The table lists the band gap, ionisation energy and electron affinity of 6 films that contain tellurium, which we calculate with LDA in PySCF. The calculations start from structures relaxed with r2SCAN.

| crystal | crystal structure | film | band gap (eV) | ionisation energy (eV) | electron affinity (eV) |
|---|---|---|---|---|---|
| InBiTe2(11-20) | R-3m | 9.0 Å | 0.255 | 4.4 | 4.2 |
| PdTeSe(11-20) | P3m1 | 3.9 Å | 0.545 | 4.8 | 4.2 |
| Ge2TeSe(010) | Cm | 4.0 Å | 0.876 | 5.0 | 4.2 |
| GeTe(11-20) | R3m | 4.2 Å | 0.624 | 5.1 | 4.4 |
| CdTe(10-10) | wurtzite | 11.9 Å | 1.202 | 5.5 | 4.3 |
| Cd2TeSe(11-20) | P3m1 | 8.9 Å | 1.411 | 5.8 | 4.4 |

In most cases, the crystal with the larger band gap also has the higher ionisation energy. Compared with GeTe(11-20), Ge2TeSe(010) has a larger band gap (0.876 eV against 0.624 eV) but a lower ionisation energy (5.0 eV against 5.1 eV), contrary to the trend. With 1.411 eV, Cd2TeSe(11-20) tops the table in band gap, and InBiTe2(11-20) comes last with 0.255 eV.